## Calculated maximum atomic spin moment and gap between filled and empty levels of carbon-doped crystals that contain nitrogen

Calculated maximum atomic spin moment and gap between filled and empty levels are tabulated for 6 carbon-doped crystals that contain nitrogen. Calculations were done with mBJ in VASP. A separate PBEsol relaxation preceded these calculations.

| crystal | crystal structure | defect | max. spin moment of an atom (μB) | gap between filled and empty levels (eV) |
|---|---|---|---|---|
| Si2N2O | Cmc2_1 | C-doped, cell of 30 atoms | 0.42 | 3.8 |
| Ge3N4 | P31c | C-doped, cell of 28 atoms | 0.44 | 2.8 |
| Si3N4 | P6_3/m | C-doped, cell of 28 atoms | 0.41 | 2.3 |
| BeSiN2 | I-42d | C-doped, cell of 32 atoms | 0.37 | 1.6 |
| ScInN2 | R-3m | C-doped, cell of 28 atoms | 0.32 | 0.4 |
| Sc2GaN3 | Immm | C-doped, cell of 30 atoms | 0.32 | 0.0 |

A larger maximum atomic spin moment mostly goes with a larger gap between filled and empty levels here. The trend is not followed by C-doped Ge3N4 and C-doped Si2N2O. The maximum atomic spin moment of C-doped Ge3N4 is larger (0.44 μB, against 0.42 μB for C-doped Si2N2O), while the gap between filled and empty levels of C-doped Ge3N4, at 2.8 eV, is smaller than the 3.8 eV of C-doped Si2N2O.